Volume per atom, density and density of states near the Fermi level across crystals of space group P3m1

For 11 crystals of space group P3m1, the volume per atom, density and density of states near the Fermi level were calculated with PBE. The calculations were run in VASP, and the results are collected in the table below. The mean atomic mass is determined by the formula and does not depend on the calculations.

| crystal | volume per atom (Å³) | mean atomic mass (u) | density (g/cm³) | DOS within 0.2 eV of the Fermi level (states/eV per atom) |
|---|---|---|---|---|
| Ga2InSbP2 | 25.66 | 73.00 | 4.723 | 0.15 |
| Si2Ge5Sn | 24.31 | 67.25 | 4.595 | 0.07 |
| ZrHfSnS6 | 21.82 | 64.53 | 4.910 | 0.39 |
| Ge2Sn5C3 | 21.32 | 77.48 | 6.035 | 0.22 |
| SnC | 16.44 | 65.36 | 6.602 | 0.11 |
| TaNbMoP3 | 15.47 | 77.12 | 8.277 | 0.41 |
| Ge2C | 15.42 | 52.42 | 5.644 | 0.22 |
| CdCu2O3 | 13.30 | 47.92 | 5.985 | 0.85 |
| Fe2Co7Pd | 11.57 | 63.06 | 9.048 | 1.06 |
| CoNiSi | 10.81 | 48.57 | 7.464 | 0.75 |
| Ta2W2CN3 | 10.59 | 97.95 | 15.363 | 0.25 |

A larger volume per atom usually goes together with a lower density in this table. Ge2Sn5C3 and Ge2C run against this tendency. Ge2Sn5C3 has the larger volume per atom (21.32 Å³ against 15.42 Å³), yet its density is higher (6.035 g/cm³ against 5.644 g/cm³). Density is the mean atomic mass divided by the volume per atom. In Ge2Sn5C3, the atoms take up more room than in Ge2C. They are also heavier on average, with 77.48 u against 52.42 u. The gain in mass is larger than the gain in volume, so Ge2Sn5C3 is the denser of the two. The tendency is broken once more by SnC in comparison with CdCu2O3. Of the two, SnC shows the larger volume per atom, 16.44 Å³ as opposed to 13.30 Å³. Its density of 6.602 g/cm³ is higher than that of CdCu2O3, which is 5.985 g/cm³. A larger volume per atom does not make SnC less dense than CdCu2O3. The atoms of SnC are heavier on average, 65.36 u compared with 47.92 u. Because density is mean atomic mass over volume per atom, the heavier atoms lead to the higher density. The density ranges from 4.595 g/cm³ for Si2Ge5Sn to 15.363 g/cm³ for Ta2W2CN3.